This update covers 11 crystals that contain boron, with the elastic constant C12 and estimated Vickers hardness of each calculated with PBEsol in Quantum ESPRESSO 7.5.

\begin{tabular}{lrrr}
\hline
crystal & structure & C12 (GPa) & estimated Vickers hardness (GPa) \\
\hline
AlB2SbP2 & P3m1 & 52 & 11.1 \\
InBP2 & P3m1 & 53 & 6.5 \\
GaBN2 & P3m1 & 164 & 20.6 \\
In2BP3 & I-4m2 & 39 & 6.1 \\
GaBP2 & R3m & 52 & 12.2 \\
GaBN2 & P-4m2 & 61 & 26.9 \\
B3SbAs2 & P3m1 & 52 & 16.4 \\
GaB2P3 & P3m1 & 56 & 12.7 \\
Ga2BP3 & I-4m2 & 37 & 10.3 \\
Ga2BP3 & P3m1 & 54 & 9.8 \\
Ga2BSbAs2 & I-4m2 & 41 & 6.4 \\
\hline
\end{tabular}

On the whole, the estimated Vickers hardness follows the elastic constant C12 upward, although some crystals may not fit the trend. Ga2BP3 (P3m1) and GaBP2 go against this. The elastic constant C12 of Ga2BP3 (P3m1) is higher (54 GPa versus 52 GPa), but its estimated Vickers hardness, 9.8 GPa, is lower than the 12.2 GPa of GaBP2.

AlB2SbP2 and InBP2 break the tendency too, since InBP2 reaches the higher elastic constant C12 (53 GPa against 52 GPa) but ends up with the lower estimated Vickers hardness (6.5 GPa against 11.1 GPa). The elastic constant C12 ranges from 37 GPa for Ga2BP3 (I-4m2) up to 164 GPa for GaBN2 (P3m1).